In this round I calculated formation energy, density and mean nearest-neighbour distance for 7 crystals that contain antimony using the unnamed code with rVV10, and I list the values here. The mean atomic mass in the table is not a calculated result. It follows directly from the formula of each crystal.

```json
[
  {"crystal": "TaSbS4 (P-6m2)", "formation energy (eV/atom)": -0.5248, "density (g/cm³)": 5.47, "mean nearest-neighbour distance (Å)": 2.602, "mean atomic mass (u)": 72},
  {"crystal": "GeBiSb3S7 (P3m1)", "formation energy (eV/atom)": -0.3914, "density (g/cm³)": 4.86, "mean nearest-neighbour distance (Å)": 2.751, "mean atomic mass (u)": 73},
  {"crystal": "GeSnSb4Se8 (C2/m)", "formation energy (eV/atom)": -0.2881, "density (g/cm³)": 5.62, "mean nearest-neighbour distance (Å)": 2.866, "mean atomic mass (u)": 94},
  {"crystal": "GeBiSb3Se7 (P3m1)", "formation energy (eV/atom)": -0.2837, "density (g/cm³)": 5.97, "mean nearest-neighbour distance (Å)": 2.884, "mean atomic mass (u)": 100},
  {"crystal": "Ga5SbTe7Se2 (P3m1)", "formation energy (eV/atom)": -0.1722, "density (g/cm³)": 6.04, "mean nearest-neighbour distance (Å)": 2.840, "mean atomic mass (u)": 101},
  {"crystal": "GaGe2SbTe4Se (P3m1)", "formation energy (eV/atom)": -0.1411, "density (g/cm³)": 5.91, "mean nearest-neighbour distance (Å)": 2.928, "mean atomic mass (u)": 103},
  {"crystal": "GeBiSb3Te7 (P3m1)", "formation energy (eV/atom)": -0.1407, "density (g/cm³)": 6.36, "mean nearest-neighbour distance (Å)": 3.084, "mean atomic mass (u)": 128}
]
```

Among these results, GeBiSb3S7 has the lowest density (4.86 g/cm³) and GeBiSb3Te7 the highest density (6.36 g/cm³). Broadly, a crystal with a higher density also has a higher mean atomic mass in these results. The trend fails for TaSbS4 and GeBiSb3S7. TaSbS4 leads in density, 5.47 g/cm³ to 4.86 g/cm³, and yet its mean atomic mass of 72 u is lower than the 73 u of GeBiSb3S7. Despite the heavier atoms of GeBiSb3S7, its density is below that of TaSbS4. I attribute this to the larger room each atom takes up in GeBiSb3S7, with a volume per atom of 24.8 Å³ compared with 21.8 Å³, since density is mean atomic mass over volume per atom. For the series GeBiSb3S7 4.86 g/cm³, GeBiSb3Se7 5.97 g/cm³, GeBiSb3Te7 6.36 g/cm³, in which a single element moves down its group, each step gives a larger value of density. Averaged over the 3 crystals that contain tellurium, the density is 6.10 g/cm³. For the rest it is 5.48 g/cm³.